## Calculated density and mean nearest-neighbour distance of crystals that contain nitrogen

Below are the density and mean nearest-neighbour distance of 11 crystals that contain nitrogen. All values were calculated at the MACE-MPA-0 level with MACE.

| crystal | structure | density (g/cm³) | mean nearest-neighbour distance (Å) |
|---|---|---|---|
| YSc5N6 | C2/m | 4.54 | 2.2405 |
| Hf2N | rutile | 13.24 | 2.2374 |
| TaNb3N4 | C2 | 9.76 | 2.2238 |
| HfTa2Nb2N5 | I4mm | 11.85 | 2.2137 |
| Ta2Nb3N5 | Immm | 10.65 | 2.1894 |
| AlGa3Sb2N2 | Cm | 5.53 | 2.1611 |
| TiRuMo2N4 | P3m1 | 8.40 | 2.1297 |
| NbVN2 | Pmmn | 7.31 | 2.1202 |
| TiSiN | I4_1md | 4.37 | 1.9848 |
| AlB2N3 | I-4m2 | 3.40 | 1.6552 |
| AlGaB4N6 | Pm | 4.09 | 1.5937 |

The density and the mean nearest-neighbour distance broadly rise together. Crystals with a higher density mostly also have a larger mean nearest-neighbour distance. An exception is Ta2Nb3N5: its density (10.65 g/cm³) is higher than that of YSc5N6 (4.54 g/cm³), yet its mean nearest-neighbour distance (2.1894 Å) is smaller than that of YSc5N6 (2.2405 Å). Of the crystals listed, Hf2N has the highest density, at 13.24 g/cm³, while AlB2N3 has the lowest, at 3.40 g/cm³. Of the crystals listed, 3 contain aluminium. Their mean density is 4.34 g/cm³, while the others have a mean of 8.77 g/cm³.